## Point defects in crystals that contain germanium: maximum gap near the Fermi level and maximum atomic spin moment

Table below has 13 point defects in crystals that contain germanium. Columns: maximum gap near the Fermi level and maximum atomic spin moment. All values calculated with PBE in CP2K. Structures were relaxed beforehand with a different method, PBEsol.

| crystal | crystal structure | defect | max. gap near the Fermi level (eV) | max. spin moment of an atom (μB) |
|---|---|---|---|---|
| Ge2SiN4 | I-42d | Ga-doped, cell of 28 atoms | 2.501 | 0.12 |
| SiGeN2O | P2_1 | N vacancy (next to 1 Ge and 2 Si), cell of 29 atoms | 1.471 | 0.36 |
| GeSiC2 | P3m1 | H interstitial, cell of 37 atoms | 1.875 | 0.55 |
| Zr3Ge3N8 | R-3m | Zr vacancy (6-fold site), cell of 27 atoms | 1.197 | 0.56 |
| SiGe3O8 | C2 | 6.25% Cl | 1.821 | 0.64 |
| TiGeO3 | – | Li-doped, sheet, cell of 30 atoms | 0.868 | 0.69 |
| ZrHfTiGeO8 | I-4 | Ge vacancy, cell of 59 atoms | 2.198 | 0.74 |
| ZrHfGe2O8 | I-4 | F-doped, cell of 24 atoms | 2.429 | 0.75 |
| Ge3N4 | I-43d | Ge vacancy, cell of 27 atoms | 0.772 | 0.78 |
| Si2GeN4 | Pm | C-doped, cell of 28 atoms | 2.647 | 0.87 |
| Si3Ge3N8 | Pm | Ge vacancy (site 1 of 3), cell of 27 atoms | 2.502 | 0.94 |
| Si3GeO8 | C2 | Si vacancy (site 2 of 2), cell of 23 atoms | 2.870 | 0.98 |
| MnGeP2Se6 | – | Se vacancy, sheet, cell of 29 atoms | 0.437 | 4.62 |

Checked maximum gap near the Fermi level against maximum atomic spin moment. No clear relation in this set. Largest value of maximum atomic spin moment is for the Se vacancy in MnGeP2Se6 (4.62 μB). Smallest is for Ga-doped Ge2SiN4 (0.12 μB).